Below are 13 crystals that contain oxygen. Their effective electron mass, band gap and formation energy come from calculations with PBEsol in VASP. The mean atomic mass follows from the formula alone. It is not a result of the calculations.

| crystal | structure | mean atomic mass (u) | electron mass (mₑ) | band gap (eV) | formation energy (eV/atom) |
|---|---|---|---|---|---|
| BaSrZrSnO6 | I-4 | 53.1 | 0.500 | 4.04 | -2.895 |
| Sr2NbAlO6 | I4/m | 39.1 | 0.855 | 3.05 | -3.147 |
| SrSc2TiO6 | Imm2 | 32.1 | 3.462 | 2.76 | -3.305 |
| Ba2HfTiO6 | P4mm | 59.7 | 0.628 | 2.42 | -3.353 |
| Ta3NbGa4O16 | I-42m | 48.8 | 0.557 | 2.09 | -2.447 |
| HfSi2Ge2Sn3O16 | C2 | 41.3 | 0.266 | 2.04 | -2.195 |
| Zr2HfTiO8 | R-3m | 44.7 | 2.100 | 1.96 | -3.380 |
| BaCaSn2O6 | Imm2 | 51.1 | 0.330 | 1.69 | -2.299 |
| Ba2HgB2O6 | R-3m | 53.9 | 0.380 | 1.60 | -2.320 |
| TiZn2PbO6 | R3 | 48.2 | 0.371 | 1.55 | -1.776 |
| NaLaAu4O8 | I-4 | 77.0 | 1.658 | 1.55 | -1.096 |
| K3TaSb2O9 | Cmmm | 45.7 | 0.235 | 0.52 | -2.014 |
| TaPb2BiO6 | Fm-3m | 90.0 | 0.317 | 0.46 | -1.685 |

In the table, the band gap ranges from 0.46 eV for TaPb2BiO6 to 4.04 eV for BaSrZrSnO6. So BaSrZrSnO6 has the largest band gap and TaPb2BiO6 the smallest band gap. There is a trend in the table. Crystals with a larger band gap tend to have a lower formation energy. BaSrZrSnO6 does not fit the trend when compared with Zr2HfTiO8. It has the larger band gap of the two (4.04 eV and 1.96 eV). However, its formation energy is higher (-2.895 eV/atom and -3.380 eV/atom). The 3 crystals that contain strontium have a mean band gap of 3.28 eV. For the rest, the mean is 1.59 eV.